## Computed values for crystals of space group P3m1 that contain carbon: lattice parameter a and formation energy

The table below lists the lattice parameter a and formation energy of 10 crystals of space group P3m1 that contain carbon, all calculated with LDA in GPAW.

| crystal | a (Å) | formation energy (eV/atom) |
|---|---|---|
| SiGe5C2 | 3.682 | 1.04 |
| GeSn6C5 | 3.574 | 0.77 |
| Ge2SnC3 | 3.312 | 0.67 |
| Si2Ge2SnC | 3.159 | 0.28 |
| ZrSi3Ge2C2 | 3.130 | 0.07 |
| TaNbWC3 | 3.098 | −0.41 |
| Zr3Mo3C2N4 | 2.976 | −0.92 |
| Hf3Mo3C2N4 | 2.964 | −0.93 |
| WMoSiC | 2.943 | −0.12 |
| Ti3Mo3C2N4 | 2.875 | −1.06 |

The largest lattice parameter a in the table belongs to SiGe5C2 (3.682 Å), the smallest to Ti3Mo3C2N4 (2.875 Å). The formation energy tends to follow the lattice parameter a. Crystals whose lattice parameter a is larger mostly show a higher formation energy, though not in every case. One departure from the rule is found in Zr3Mo3C2N4, whose lattice parameter a of 2.976 Å is larger than the 2.943 Å of WMoSiC, while its formation energy of −0.92 eV/atom is lower than the −0.12 eV/atom of WMoSiC. The series Ti3Mo3C2N4 2.875 Å, Zr3Mo3C2N4 2.976 Å, Hf3Mo3C2N4 2.964 Å differs in one element only, which descends through one group of the periodic table. Along it the lattice parameter a does not move steadily up or down.